The following table presents calculated values of the mean nearest-neighbour distance, band gap and formation energy for 17 crystals of space group Fm-3m. The calculations were performed in VASP with r2SCAN.

| crystal | mean nearest-neighbour distance (Å) | band gap (eV) | formation energy (eV/atom) |
|---|---|---|---|
| Ni3Sn | 2.541 | 0.00 | -0.097 |
| SrHf2PbO6 | 2.224 | 3.63 | -3.284 |
| InW3 | 2.800 | 0.00 | 0.569 |
| TaAlPb2O6 | 2.105 | 3.22 | -2.472 |
| K2PbIF6 | 2.457 | 0.00 | -2.059 |
| AlCu3 | 2.504 | 0.00 | -0.185 |
| K2SnCl6 | 2.684 | 2.98 | -1.700 |
| Rb2TeCl6 | 2.788 | 2.77 | -1.475 |
| BaSrSn6 | 3.470 | 0.00 | -0.356 |
| Sr2CrSnO6 | 2.103 | 0.00 | -2.542 |
| ZrCoF6 | 2.009 | 0.00 | -3.304 |
| Sr2YFeO6 | 2.080 | 0.72 | -2.744 |
| SrCaNb2O6 | 2.175 | 0.00 | -3.085 |
| K2CuPbBr6 | 2.862 | 0.00 | -1.296 |
| Ba2ScBiO6 | 2.272 | 2.30 | -2.713 |
| Na3Au | 3.137 | 0.00 | -0.182 |
| ZrGe2SnO6 | 2.188 | 1.90 | -1.674 |

Crystals with a larger mean nearest-neighbour distance tend to have a higher formation energy as well, although the relation is not strict. Compared with Sr2CrSnO6, SrHf2PbO6 has the larger mean nearest-neighbour distance (2.224 Å against 2.103 Å) and nevertheless the lower formation energy (-3.284 eV/atom against -2.542 eV/atom), contrary to the tendency. Of the crystals in the table, InW3 has the highest formation energy (0.569 eV/atom) and ZrCoF6 the lowest (-3.304 eV/atom).